Listed below are 11 point defects in crystals that contain carbon with their density of states near the Fermi level, defect formation energy and maximum shift of a host atom, as calculated with r2SCAN in VASP.

```
crystal   crystal structure                                               defect  DOS within 0.4 eV of the Fermi level (states/eV per atom)  defect formation energy (eV)  max. shift of a host atom (Å)
TiC               rock salt                          C vacancy, cell of 31 atoms                                                       0.20                        -0.974                            0.1
Nb3MoCN2               I4mm           Nb vacancy (5-fold site), cell of 34 atoms                                                       0.49                         2.437                            0.1
ZrHfCN                 P3m1                          N vacancy, cell of 35 atoms                                                       0.29                         2.879                            0.1
TaVC2                P4/mmm                         Ta vacancy, cell of 31 atoms                                                       0.40                         4.905                            0.1
ScTaC2                 Pmmn  C vacancy (next to 4 Sc and 2 Ta), cell of 31 atoms                                                       0.19                         0.857                            0.1
Ti2NbCN2               Amm2   Nb vacancy (next to 2 C and 4 N), cell of 23 atoms                                                       0.34                         3.257                            0.2
Nb2AsC             P6_3/mmc                     H interstitial, cell of 33 atoms                                                       0.33                         1.442                            0.2
SiGe2C                P-4m2                   C-on-Si antisite, cell of 32 atoms                                                       0.05                         0.468                            0.3
HfTiCN               P4/mmm                     C interstitial, cell of 33 atoms                                                       0.28                         3.962                            0.3
Ge2PbC3                P3m1                     O interstitial, cell of 25 atoms                                                       0.09                        -1.409                            0.4
HfTi2CN2               P3m1                     B interstitial, cell of 25 atoms                                                       0.33                         3.719                            0.5
```

Of the crystals listed, the Nb vacancy in Nb3MoCN2 had the highest density of states near the Fermi level, 0.49 states/eV per atom, and the C-on-Si antisite in SiGe2C had the lowest density of states near the Fermi level, 0.05 states/eV per atom. Crystals with a higher density of states near the Fermi level tended to have a higher defect formation energy as well. Compared with the C interstitial in HfTiCN, the Nb vacancy in Nb3MoCN2 had a higher density of states near the Fermi level, 0.49 states/eV per atom against 0.28 states/eV per atom, but a lower defect formation energy, 2.437 eV against 3.962 eV, contrary to the tendency. Averaged over the 3 crystals that contain niobium, the density of states near the Fermi level was 0.39 states/eV per atom, and over the rest 0.23 states/eV per atom.